The table below gives the densities of states near the Fermi level of 8 crystals that contain tantalum, calculated with PBEsol in Quantum ESPRESSO 7.5. Before these calculations, the structures had been relaxed with PBE, which is not the method used for the values here. Unlike the other columns, the mean atomic mass needs no calculation, since the formula alone fixes it.

\begin{tabular}{lrrr}
\hline
crystal & structure & DOS within 0.2 eV of the Fermi level (states/eV per atom) & mean atomic mass (u) \\
\hline
TaRu3 & Cu3Au type & 1.2 & 121.04 \\
TaGe & P6\_3/mmc & 0.9 & 126.79 \\
HfTaO4 & P-4m2 & 0.7 & 70.57 \\
TiTaSiGe & Pmmm & 0.5 & 82.38 \\
TaVN2 & P-3m1 & 0.4 & 64.98 \\
TaWN2 & Imm2 & 0.4 & 98.20 \\
Ta2C & CdI2 type & 0.2 & 124.64 \\
Ta2AsP & Imm2 & 0.1 & 116.95 \\
\hline
\end{tabular}

The highest density of states near the Fermi level in the table belongs to TaRu3, at 1.2 states/eV per atom, and the lowest to Ta2AsP, at 0.1 states/eV per atom. Knowing the density of states near the Fermi level of a crystal here tells you little about its mean atomic mass.